### Reading a table of shear modulus, bulk modulus, elastic constant C11 and effective electron mass for crystals of two elements

We calculated the shear modulus, bulk modulus, elastic constant C11 and effective electron mass of 6 crystals of two elements with PW91, running the calculations in GPAW. The table gathers the results.

| crystal | structure | shear modulus (GPa) | bulk modulus (GPa) | C11 (GPa) | electron mass (mₑ) |
|---|---|---|---|---|---|
| ZnTe | zinc blende | 23.0 | 44.34 | 64.5 | 0.08 |
| ZnSe | zinc blende | 27.8 | 57.89 | 81.2 | 0.09 |
| InP | zinc blende | 31.8 | 60.96 | 88.7 | 0.04 |
| ZnS | zinc blende | 33.6 | 70.68 | 98.2 | 0.17 |
| GaP | zinc blende | 49.5 | 79.34 | 125.9 | 0.09 |
| AlN | wurtzite | 121.1 | 196.46 | 377.0 | 0.30 |

For effective electron mass, the table runs from 0.04 mₑ for InP up to 0.30 mₑ for AlN. As a rough rule, crystals with a larger effective electron mass also tend to have a higher bulk modulus.

ZnTe and InP run against this tendency. ZnTe has the larger effective electron mass of the two (0.08 mₑ and 0.04 mₑ), while its bulk modulus is lower (44.34 GPa and 60.96 GPa). In ZnS 0.17 mₑ, ZnSe 0.09 mₑ, ZnTe 0.08 mₑ, a single element is replaced by the next one down its group each time, and the effective electron mass goes down with each replacement.